PBEsol calculations in GPAW supply the mean nearest-neighbour distance and density for the 10 crystals of three elements of this table.

| crystal | structure | mean nearest-neighbour distance (Å) | density (g/cm³) |
|---|---|---|---|
| Zr3Si3N8 | Pm | 1.826 | 4.13 |
| ScTaO4 | Cmc2_1 | 1.955 | 6.35 |
| FeCo2S4 | spinel | 2.131 | 5.19 |
| SrZrO3 | P4mm | 2.160 | 5.34 |
| Nb4VN5 | P-6m2 | 2.174 | 8.02 |
| CoNi3Si8 | Pmmm | 2.309 | 4.94 |
| SrCaH4 | P4/nmm | 2.403 | 2.51 |
| Cu8SiGe3 | I4mm | 2.421 | 7.87 |
| InAsS2 | P-6m2 | 2.582 | 4.84 |
| Li2SnTe3 | Cc | 2.718 | 4.50 |

The highest density is found for Nb4VN5 and the lowest for SrCaH4, with 8.02 g/cm³ and 2.51 g/cm³. Sorting the table by mean nearest-neighbour distance leaves the density without a clear pattern. With almost equal mean nearest-neighbour distance, 2.160 Å for SrZrO3 and 2.174 Å for Nb4VN5, the two differ clearly in density: 5.34 g/cm³ against 8.02 g/cm³.